For 8 point defects in crystals that contain silicon, the outward shift of the neighbours and maximum shift of a host atom were calculated with VASP 6.6.1 at the LAK level and are given in the table.

| crystal | crystal structure | defect | mean outward shift of neighbours (Å) | max. shift of a host atom (Å) |
|---|---|---|---|---|
| Si5Ge4Sn3 | P3m1 | Ge-on-Sn antisite (site 3 of 3), cell of 36 atoms | -0.142 | 0.144 |
| SiGe7 | R3m | Ge vacancy (site 4 of 7), cell of 31 atoms | -0.071 | 0.340 |
| SiGe3 | P-6m2 | Ge vacancy (site 3 of 3), cell of 31 atoms | -0.055 | 0.214 |
| Si3Ge5 | P-43m | Si-on-Ge antisite (next to 4 Ge), cell of 32 atoms | -0.048 | 0.048 |
| Al2Si | CdI2 type | Al-on-Si antisite, cell of 27 atoms | -0.002 | 0.036 |
| CrSi2 | P6_422 | Si-on-Cr antisite, cell of 27 atoms | 0.019 | 0.212 |
| Mg2Si | antifluorite | Mg vacancy, cell of 47 atoms | 0.103 | 0.170 |
| Si3Ge4Sn | P-43m | Sn-on-Si antisite, cell of 32 atoms | 0.182 | 0.182 |

With 0.182 Å, the Sn-on-Si antisite in Si3Ge4Sn has the largest outward shift of the neighbours in the table, while the Ge-on-Sn antisite in Si5Ge4Sn3 has the smallest, -0.142 Å. Comparing the outward shift of the neighbours with the maximum shift of a host atom for these crystals gives no clear relation.